For each of 10 crystals of space group P6_3/mmc, we calculated the volume per atom, density and maximum zone-centre phonon frequency without LO shift with PBE, using VASP, and the results are collected in the table below.

| crystal | volume per atom (Å³) | density (g/cm³) | max. phonon at Γ, no LO shift (cm⁻¹) |
|---|---|---|---|
| Pt2Si3 | 16.2 | 9.697 | 332 |
| AlAuO2 | 11.5 | 9.264 | 749 |
| Cu | 12.0 | 8.800 | 237 |
| NbC | 13.2 | 6.598 | 655 |
| Na2Pt | 21.7 | 6.162 | 218 |
| KHgSb | 36.4 | 5.495 | 120 |
| AlInS3 | 21.1 | 3.745 | 428 |
| Al | 16.5 | 2.708 | 314 |
| CaHCl | 17.5 | 2.427 | 1036 |
| RbH | 33.0 | 2.172 | 553 |

The volume per atom is largest for KHgSb (36.4 Å³) and smallest for AlAuO2 (11.5 Å³). As a rule, though not without exceptions, the crystals whose volume per atom is larger have a lower density. One exception is worth pointing out: Na2Pt has a larger volume per atom than Al (21.7 Å³ against 16.5 Å³), but its density is higher, 6.162 g/cm³ compared with 2.708 g/cm³. Although the atoms of Na2Pt take up more room than those of Al, Na2Pt is the denser crystal. This is because its mean atomic mass is higher, 80.4 u compared with 27.0 u. Density depends only on these two quantities, so the heavier atoms more than make up for the larger volume. Although the volume per atom is almost equal for Pt2Si3 (16.2 Å³) and Al (16.5 Å³), their density differs clearly, 9.697 g/cm³ against 2.708 g/cm³.

PBE usually gives volumes slightly larger than measured, and so densities that are slightly too low.